**A table of Fermi velocities for crystals that contain ruthenium**

The Fermi velocities of 6 crystals that contain ruthenium were calculated with LDA in FLEUR, and the results are collected in the following table. Before these calculations, the structures were relaxed with PBEsol, a different method. The mean atomic mass is fixed by the formula, so it is not among the calculated results.

```
crystal	structure	mean atomic mass (u)	mean Fermi velocity (×10⁵ m/s)
TiNbRu2	P4/mmm	85.73	3.5
Al2Ru	CdI2 type	51.68	5.2
AlAgPtRu	F-43m	107.75	3.3
Al2FeRu	P4/mmm	52.72	3.5
TiAlRu2	Heusler	69.25	3.4
Fe2RuPb	Heusler	104.99	2.4
```

Broadly speaking, the crystals with a higher Fermi velocity are those with a lower mean atomic mass, though the link is a tendency rather than a rule. TiNbRu2 and TiAlRu2 go against this tendency. TiNbRu2 has the higher Fermi velocity (3.5 ×10⁵ m/s against 3.4 ×10⁵ m/s), yet its mean atomic mass is higher: 85.73 u against 69.25 u. Of all the crystals in the table, Al2Ru has the highest Fermi velocity, 5.2 ×10⁵ m/s, and Fe2RuPb the lowest, 2.4 ×10⁵ m/s.